This table gives calculated values of the bulk modulus, volume per atom, shear modulus and density for 11 crystals of space group C222, with every calculation done in UPET 0.3.1 at the PET-OMat-S level.

| crystal | bulk modulus (GPa) | volume per atom (Å³) | shear modulus (GPa) | density (g/cm³) |
|---|---|---|---|---|
| Lu2FeNi3B4C2 | 189.13 | 10.6 | 63 | 8.51 |
| AuPtGe8 | 73.12 | 19.1 | 25 | 8.48 |
| CuAuSn8 | 47.12 | 25.6 | 11 | 7.86 |
| AgPdSn8 | 45.03 | 25.8 | 12 | 7.49 |
| Zr3HfO8 | 175.40 | 14.5 | 45 | 5.54 |
| Nb2CrSi6 | 177.08 | 13.9 | 121 | 5.39 |
| ZrTiNb2Si8 | 150.97 | 15.1 | 115 | 5.05 |
| In3AsP2 | 54.02 | 27.5 | 29 | 4.85 |
| Al6BiSbAs4 | 57.35 | 26.1 | 34 | 4.20 |
| Si8Sn3C | 77.23 | 21.4 | 42 | 3.84 |
| Al3As2P | 71.71 | 22.6 | 42 | 3.20 |

There is a tendency in the table for a higher bulk modulus to go together with a smaller volume per atom, even if not every crystal fits it. When In3AsP2 and AgPdSn8 are compared, the tendency is reversed: In3AsP2 has the higher bulk modulus, 54.02 GPa against 45.03 GPa, yet its volume per atom is larger, 27.5 Å³ against 25.8 Å³.

This is not the only exception, as the values for Al6BiSbAs4 and CuAuSn8 show too: at 57.35 GPa, the bulk modulus of Al6BiSbAs4 is higher than the 47.12 GPa of CuAuSn8, but the volume per atom of Al6BiSbAs4, 26.1 Å³, is larger than the 25.6 Å³ of CuAuSn8. The volume per atom ranges from 10.6 Å³ for Lu2FeNi3B4C2, which has the smallest volume per atom, up to 27.5 Å³ for In3AsP2, which has the largest volume per atom.